The elastic constant C12, Young's modulus and formation energy of 14 crystals of space group P3m1 that contain sulfur were computed with PET-OMAD-S in UPET 0.3.1. The table collects the results.

\begin{tabular}{lrrr}
\hline
crystal & C12 (GPa) & Young's modulus (GPa) & formation energy (eV/atom) \\
\hline
Mg3Pb3SeS5 & 37.74 & 88.2 & -0.954 \\
MgPb2SeS2 & 33.00 & 76.3 & -0.791 \\
Zn7CdTe2S6 & 47.98 & 69.8 & -0.640 \\
Zn2TeS & 43.60 & 68.2 & -0.543 \\
Zn2CdHgS4 & 49.69 & 60.2 & -0.587 \\
Zn2CdTeS2 & 42.27 & 59.8 & -0.571 \\
Mg3Zn3Se5S & 41.77 & 48.3 & -0.943 \\
Mg2Zn2Cd2Se5S & 43.88 & 45.3 & -0.805 \\
MgHgS2 & 51.67 & 40.8 & -0.800 \\
Cd6Te2SeS3 & 41.53 & 40.6 & -0.500 \\
Bi8Se3S & 33.74 & 38.2 & -0.197 \\
Hg2SeS & 47.50 & 37.8 & -0.188 \\
CdCu3Se2S2 & 64.65 & 32.7 & -0.200 \\
HgPb2TeS2 & 48.89 & 15.8 & -0.275 \\
\hline
\end{tabular}

The formation energy is highest for Hg2SeS and lowest for Mg3Pb3SeS5. There is a tendency for the formation energy to decrease as the Young's modulus increases. Compare Zn2TeS and MgHgS2. The Young's modulus is 68.2 GPa for Zn2TeS and 40.8 GPa for MgHgS2. The formation energy of Zn2TeS, -0.543 eV/atom, is nevertheless higher than that of MgHgS2, -0.800 eV/atom.